The following table summarises the maximum zone-centre phonon frequency without LO shift, volume per atom, elastic constant C11 and elastic constant C33 of 13 crystals of space group P4mm, each calculated with MACE-MPA-0 as implemented in MACE 0.3.16.

| crystal | max. phonon at Γ, no LO shift (cm⁻¹) | volume per atom (Å³) | C11 (GPa) | C33 (GPa) |
|---|---|---|---|---|
| LaB5C | 1289.07 | 9.909 | 442 | 477.6 |
| NiCuPtMo9 | 217.55 | 14.922 | 302 | 287.5 |
| Al2NiCu | 327.90 | 12.966 | 100 | 255.8 |
| Al3Ni2Au3 | 327.88 | 15.021 | 134 | 244.6 |
| AlCoCuRu | 292.11 | 12.497 | 229 | 230.1 |
| Cu4AsP | 271.20 | 13.829 | 166 | 188.1 |
| MnCdCoSi | 298.03 | 13.708 | 180 | 180.0 |
| Ta4BrN | 382.87 | 16.770 | 153 | 153.6 |
| Zn3FeNi3Ge | 228.58 | 12.651 | 159 | 152.2 |
| Mn2AlGaSn2 | 241.33 | 17.837 | 117 | 138.8 |
| LaYCu2Sb4 | 160.56 | 24.173 | 115 | 96.6 |
| LiLaAu4Ge4 | 205.42 | 21.343 | 96 | 92.2 |
| LaCu2BiSe2O2 | 376.93 | 18.148 | 128 | 86.2 |

- At the two ends of the range in elastic constant C11 are LaB5C, with 442 GPa, and LiLaAu4Ge4, with 96 GPa.
- Looking down the table, one sees that the volume per atom mostly runs opposite to the elastic constant C11: crystals with a higher elastic constant C11 usually have a smaller volume per atom.
- The trend does not hold for Ta4BrN and Al2NiCu. Although Ta4BrN has the higher elastic constant C11 of the two (153 GPa against 100 GPa), its volume per atom is larger than that of Al2NiCu (16.770 Å³ against 12.966 Å³).
- The elastic constant C11 hardly distinguishes Mn2AlGaSn2 (117 GPa) from LaYCu2Sb4 (115 GPa), but the volume per atom does: 17.837 Å³ against 24.173 Å³.